### Computed volume per atom and band gap for crystals of space group P-4m2 that contain phosphorus

Below are calculated volume per atom and band gap for 9 crystals of space group P-4m2 that contain phosphorus. The values come from r2SCAN calculations run in VASP 6.6.1.

```
crystal,volume per atom (Å³),band gap (eV)
LiIn3P2Te2,29.1,1.1
CdGeP2,22.5,0.0
MgGeP2,21.9,0.6
Al3InP4,21.7,1.9
AlGa2InP4,21.6,1.7
ZnGeP2,19.8,0.5
CuGeP2,18.5,0.0
InB3P4,14.5,0.2
Al3BP2N2,12.8,0.7
```

Of all entries, the volume per atom is largest for LiIn3P2Te2, at 29.1 Å³, and smallest for Al3BP2N2, at 12.8 Å³. Sorting by volume per atom leaves the band gap without a recognizable pattern. MgGeP2 and AlGa2InP4 are close in volume per atom, at 21.9 Å³ and 21.6 Å³, yet their band gap differs markedly, 0.6 eV for MgGeP2 and 1.7 eV for AlGa2InP4.